Crystals that contain tin: formation energy, band gap and volume per atom

This table covers 8 crystals that contain tin. It shows formation energy, band gap and volume per atom. Each value is an RPBE result from SIESTA.

```json
[
  {"crystal": "Si2Ge4SnPb", "structure": "Cm", "formation energy (eV/atom)": 0.13, "band gap (eV)": 0.00, "volume per atom (Å³)": 27.69},
  {"crystal": "GeSn6C9", "structure": "R3m", "formation energy (eV/atom)": 1.06, "band gap (eV)": 0.00, "volume per atom (Å³)": 15.89},
  {"crystal": "SnPbSO2", "structure": "P4/mmm", "formation energy (eV/atom)": -0.72, "band gap (eV)": 0.00, "volume per atom (Å³)": 18.64},
  {"crystal": "Ni3PtSn4", "structure": "R3m", "formation energy (eV/atom)": -0.09, "band gap (eV)": 0.00, "volume per atom (Å³)": 18.46},
  {"crystal": "Sn2SN2", "structure": "P6_3/mmc", "formation energy (eV/atom)": 0.28, "band gap (eV)": 0.00, "volume per atom (Å³)": 16.21},
  {"crystal": "SnGeSiC", "structure": "P3m1", "formation energy (eV/atom)": 0.44, "band gap (eV)": 0.00, "volume per atom (Å³)": 19.78},
  {"crystal": "Hf2Sn3O10", "structure": "R-3m", "formation energy (eV/atom)": -1.98, "band gap (eV)": 0.68, "volume per atom (Å³)": 11.66},
  {"crystal": "Hf2TiSnO8", "structure": "Cm", "formation energy (eV/atom)": -2.74, "band gap (eV)": 2.88, "volume per atom (Å³)": 14.04}
]
```

At the top of the range is Si2Ge4SnPb, with the largest volume per atom: 27.69 Å³. At the bottom is Hf2Sn3O10, with 11.66 Å³. Look at band gap and volume per atom side by side. A larger band gap usually comes with a smaller volume per atom. Hf2TiSnO8 goes against this. Its band gap is larger than that of Hf2Sn3O10, 2.88 eV against 0.68 eV. Yet its volume per atom is larger: 14.04 Å³ against 11.66 Å³. The 3 crystals that contain germanium have a mean volume per atom of 21.12 Å³. The others average 15.80 Å³.